Films with (100) faces: calculated surface energy and mean nearest-neighbour distance

Calculated values only: surface energy and mean nearest-neighbour distance of 11 films with (100) faces, obtained with VASP 6.6.1 at the PBEsol level.

| crystal | crystal structure | film | surface energy (J/m²) | mean nearest-neighbour distance (Å) |
|---|---|---|---|---|
| Mg2SiSnN4(100) | I-4 | 9.4 Å | 2.90 | 1.8654 |
| ZrSi(100) | Pnma | 13.9 Å | 2.58 | 2.5680 |
| TiNiGe(100) | Pnma | 6.2 Å | 2.46 | 2.3489 |
| CoPd(100) | Pmmn | 9.2 Å | 2.11 | 2.4330 |
| TiSi(100) | Cmmm | 16.3 Å | 1.73 | 2.6111 |
| Sc3AlN4(100) | I4/mmm | 4.4 Å | 1.18 | 2.0504 |
| HfGeO4(100) | Cmmm | 13.1 Å | 0.97 | 1.9045 |
| HfSiO4(100) | P4/nbm | 7.5 Å | 0.97 | 1.7421 |
| Ga2AsP(100) | P-4m2 | 5.9 Å | 0.82 | 2.3800 |
| Ga3In2Sb5(100) | Imm2 | 4.4 Å | 0.43 | 2.6503 |
| CsCSN(100) | Pnma | 11.9 Å | 0.12 | 1.7804 |

Plotted against each other, surface energy and mean nearest-neighbour distance show no clear pattern for these crystals. At 2.90 J/m², the surface energy of Mg2SiSnN4(100) is the highest in the set, while CsCSN(100) sits at the bottom with 0.12 J/m².